## Crystals of space group R3: lattice parameter c and effective hole mass

For 7 crystals of space group R3 we computed the lattice parameter c and effective hole mass at the optB88-vdW level in SIESTA. The results are given in the following table.

```
crystal	c (Å)	hole mass (mₑ)
Mg6Se5S	20.44	0.665
LuAlGa2Se6	18.32	0.853
LuAlGa2S6	17.35	1.041
La2ScInO6	14.19	1.957
LuAlGa2O6	13.88	1.964
Li2TaVO6	13.60	2.063
Li2TaNbO6	13.89	2.093
```

The lattice parameter c and the effective hole mass mostly move in opposite directions here. A crystal with a larger lattice parameter c usually has a smaller effective hole mass. One exception is Li2TaNbO6 compared with LuAlGa2O6: Li2TaNbO6 has the larger lattice parameter c of the two (13.89 Å against 13.88 Å), yet its effective hole mass is larger (2.093 mₑ against 1.964 mₑ). Looking at the effective hole mass, Li2TaNbO6 comes out on top with 2.093 mₑ, and Mg6Se5S comes last with 0.665 mₑ.